Computed values of volume per atom, shear modulus and transverse speed of sound for crystals that contain arsenic

For this report, the volume per atom, shear modulus and transverse speed of sound of 14 crystals that contain arsenic were calculated with MACE-MPA-0 using MACE 0.3.16, and the results are collected in the following table.

| crystal | volume per atom (Å³) | shear modulus (GPa) | transverse speed of sound (km/s) |
|---|---|---|---|
| RbPb2AsBr2 (P-6m2) | 35.3 | 11 | 1.375 |
| Ga7SbAs8 (Pm) | 24.6 | 21 | 2.009 |
| Al5Ga3As7P (Cm) | 23.1 | 36 | 2.975 |
| Al6Ga2As7P (Cm) | 23.1 | 36 | 3.054 |
| Ga4As3P (P-43m) | 22.9 | 38 | 2.816 |
| GaB3SbAs3 (Pmm2) | 17.2 | 47 | 2.942 |
| AlBSbAs (Pm) | 20.9 | 29 | 2.482 |
| Al3InSbAs3 (Cm) | 26.2 | 28 | 2.546 |
| GaIn3As4 (P-43m) | 28.2 | 23 | 2.085 |
| Al2Ga6SbAs7 (P3m1) | 24.3 | 31 | 2.537 |
| Ti2AsC (R-3m) | 13.3 | 81 | 3.756 |
| MnAsPO6 (P312) | 10.4 | 73 | 4.000 |
| MgGeAsP (P-4) | 23.9 | 21 | 2.457 |
| La4As3N (Pm-3m) | 27.3 | 45 | 2.739 |

Crystals with a higher transverse speed of sound tend to have a smaller volume per atom, although this is a general tendency and not a strict rule. When La4As3N and MgGeAsP are compared, the tendency is reversed: La4As3N has the higher transverse speed of sound, 2.739 km/s against 2.457 km/s, yet its volume per atom is larger, 27.3 Å³ against 23.9 Å³.